# Minimum direct gap and formation energy of crystals of two elements, calculated values

Calculations with PBE in ABINIT supply the minimum direct gap and formation energy of the 11 crystals of two elements shown below.

| crystal | minimum direct gap (eV) | formation energy (eV/atom) |
|---|---|---|
| ZnS (R3m) | 2.0 | −0.8190 |
| SiO2 (Fd-3m) | 5.4 | −2.7588 |
| TiGe (zinc blende) | 0.3 | 0.4252 |
| CaF2 (rutile) | 6.8 | −3.9308 |
| SiO2 (P3_221) | 6.0 | −2.7644 |
| GeO2 (P4_12_12) | 3.3 | −1.5581 |
| PbS (rock salt) | 0.5 | −0.5529 |
| Ta2O5 (I4/mmm) | 1.7 | −2.7247 |
| Ge3N4 (P6_3/m) | 1.9 | −0.0288 |
| BeO (rock salt) | 8.4 | −2.2595 |
| Si3N4 (I-43d) | 4.2 | −0.9957 |

Taken as a whole, the table shows a lower formation energy for crystals whose minimum direct gap is larger. An exception is found in Si3N4 and Ta2O5. The minimum direct gap of Si3N4 is larger (4.2 eV against 1.7 eV), but its formation energy, at −0.9957 eV/atom, is higher than that of Ta2O5, at −2.7247 eV/atom. The 3 crystals that contain germanium have a mean formation energy of −0.3872 eV/atom, while the remaining crystals have a mean of −2.1007 eV/atom.